This entry collects calculated values of the maximum atomic spin moment, layer spacing and work function for 14 sheets that contain chromium. All calculations were carried out in VASP 6.6.1 at the rev-vdW-DF2 level.

```
crystal        form  max. spin moment of an atom (μB)  layer spacing (Å)  work function (eV)
MnCrP2S6   2 layers                               3.9              6.281               4.679
CrCuTe2    3 layers                               3.0              6.069               4.745
VCrCl6     2 layers                               2.9              5.731               6.051
CrPSe4     2 layers                               2.8              6.338               5.383
CrPt3Se8   2 layers                               2.7              5.143               5.546
CrTe2      4 layers                               2.7              6.104               5.298
TaCrTe4    2 layers                               2.7              6.742               4.899
TiCrTe4    2 layers                               2.6              6.656               5.133
TaCrSe4    2 layers                               2.6              6.246               5.310
HfCrTe2S2  2 layers                               2.6              6.377               5.441
NbCrSe4    2 layers                               2.5              6.143               5.356
NbCrSe2S2  2 layers                               2.4              5.981               5.492
CrAsSe4    2 layers                               2.3              5.742               5.743
TiCrS4     2 layers                               2.2              5.631               6.145
```

At the upper end of the layer spacing values stands TaCrTe4, with 6.742 Å. At the lower end stands CrPt3Se8, with 5.143 Å. Taken as a whole, the data suggest that a larger work function is usually accompanied by a smaller layer spacing. HfCrTe2S2 and CrCuTe2 illustrate that the relation is not strict: HfCrTe2S2 has the larger work function of the two (5.441 eV against 4.745 eV), yet the larger layer spacing (6.377 Å against 6.069 Å). For the subset of 5 crystals that contain tellurium, the average layer spacing amounts to 6.390 Å, whereas the other crystals give an average of 5.915 Å.